Crystals of space group R3m that contain arsenic and their shear modulus, bulk modulus and formation energy

We look at the shear modulus, bulk modulus and formation energy of 16 crystals of space group R3m that contain arsenic. The numbers are calculated, not measured. The method is PBE, and the program is VASP. Mean atomic mass needs no calculation of the crystal. The formula fixes it.

| crystal | mean atomic mass (u) | shear modulus (GPa) | bulk modulus (GPa) | formation energy (eV/atom) |
|---|---|---|---|---|
| Al2GaIn2As5 | 72.8 | 31.83 | 56.4 | -0.332 |
| AlGa4As5 | 68.0 | 40.50 | 62.2 | -0.375 |
| Mg2AsI | 62.6 | 7.86 | 16.4 | -0.650 |
| Al5As2PN2 | 34.4 | 26.83 | 91.2 | -0.493 |
| Ga5As4P | 67.9 | 42.47 | 63.6 | -0.355 |
| In5Sb2As2P | 99.8 | 16.27 | 44.1 | -0.156 |
| Al3InSbAs3 | 67.8 | 32.40 | 57.4 | -0.323 |
| Al4GaAs5 | 55.2 | 40.03 | 66.1 | -0.459 |
| Al4Sb2AsP | 57.2 | 34.02 | 58.8 | -0.298 |
| Al2Ga3As4P | 59.4 | 41.78 | 66.1 | -0.414 |
| Mg2AsBr | 50.9 | 9.38 | 21.2 | -0.759 |
| Al4SbAs3 | 56.8 | 36.15 | 61.3 | -0.378 |
| Al3Ga2AsP4 | 41.9 | 46.85 | 77.2 | -0.511 |
| AlIn4As4P | 81.7 | 28.37 | 53.4 | -0.270 |
| Al5As3P2 | 42.2 | 42.60 | 73.1 | -0.536 |
| Sb3As5 | 92.5 | 24.23 | 37.8 | 0.007 |

Of all crystals in the table, Al3Ga2AsP4 has the highest shear modulus, at 46.85 GPa. The lowest shear modulus belongs to Mg2AsI, at 7.86 GPa. The bulk modulus and the shear modulus tend to go together. A higher bulk modulus mostly comes with a higher shear modulus. One exception is Al5As2PN2 against AlGa4As5. Al5As2PN2 has the higher bulk modulus (91.2 GPa against 62.2 GPa). Yet its shear modulus is lower: 26.83 GPa against 40.50 GPa. Among the crystals that contain aluminium, 11 in all, the mean shear modulus is 36.49 GPa. Among the remaining ones it is 20.04 GPa.